**Computed mean nearest-neighbour distance, band gap, density and formation energy of crystals that contain boron**

We ran r2SCAN calculations in VASP on 8 crystals that contain boron, and the table shows the resulting mean nearest-neighbour distance, band gap, density and formation energy.

```
crystal           mean nearest-neighbour distance (Å)  band gap (eV)  density (g/cm³)  formation energy (eV/atom)
B2O3 (Cmc2_1)                                    1.43          9.303              3.1                     -2.5667
Al3In2B3N8 (Pm)                                  1.73          2.382              4.9                     -0.8070
Al2BP3 (I-4m2)                                   2.21          1.176              2.5                     -0.4286
YScB2N4 (Cm)                                     1.66          0.955              3.6                     -1.0791
InB5P6 (Cm)                                      2.01          0.000              3.6                     -0.1568
BSbP2 (P3m1)                                     2.10          0.000              4.4                      0.1209
AlInFe4B4 (Cmmm)                                 2.02          0.000              7.0                     -0.1374
GaBSb2 (R3m)                                     2.39          0.000              5.8                      0.2239
```

There is a general tendency for the band gap to be smaller in crystals whose formation energy is higher, with some exceptions. One exception to this is Al3In2B3N8, which has a higher formation energy than YScB2N4 (-0.8070 eV/atom against -1.0791 eV/atom), yet its band gap of 2.382 eV is larger than the 0.955 eV of YScB2N4.